Computed density of states near the Fermi level, density, formation energy and mean nearest-neighbour distance for a set of crystals that contain strontium

The table below lists the density of states near the Fermi level, density, formation energy and mean nearest-neighbour distance of 9 crystals that contain strontium. All values were calculated with r2SCAN+D3(BJ)-ATM in the unnamed plane-wave code.

| crystal | DOS within 0.2 eV of the Fermi level (states/eV per atom) | density (g/cm³) | formation energy (eV/atom) | mean nearest-neighbour distance (Å) |
|---|---|---|---|---|
| Sr2HfNbO6 (P4/mmm) | 0.230 | 6.677 | -3.367 | 2.19 |
| SrAgO2 (P4/mmm) | 0.152 | 6.442 | -1.698 | 2.24 |
| SrPdS2O (Cmcm) | 0.411 | 4.939 | -1.200 | 2.24 |
| SrSi2 (P6/mmm) | 0.540 | 3.562 | -0.385 | 2.67 |
| SrLiO2 (P4/mmm) | 0.844 | 4.016 | -2.063 | 2.11 |
| SrGe2 (P6/mmm) | 0.422 | 5.112 | -0.500 | 2.83 |
| SrGa2 (P6/mmm) | 0.392 | 4.962 | -0.610 | 2.80 |
| SrB2 (P6/mmm) | 0.447 | 4.371 | 0.092 | 2.24 |
| SrCuO2 (P4/mmm) | 0.173 | 5.838 | -1.961 | 2.11 |

Of the crystals in the table, SrLiO2 has the highest density of states near the Fermi level, at 0.844 states/eV per atom, and SrAgO2 has the lowest, at 0.152 states/eV per atom. In most cases, a higher density goes together with a lower density of states near the Fermi level. One exception: Sr2HfNbO6 has a higher density than SrAgO2 (6.677 g/cm³ against 6.442 g/cm³), while the density of states near the Fermi level of Sr2HfNbO6 is higher (0.230 states/eV per atom against 0.152 states/eV per atom).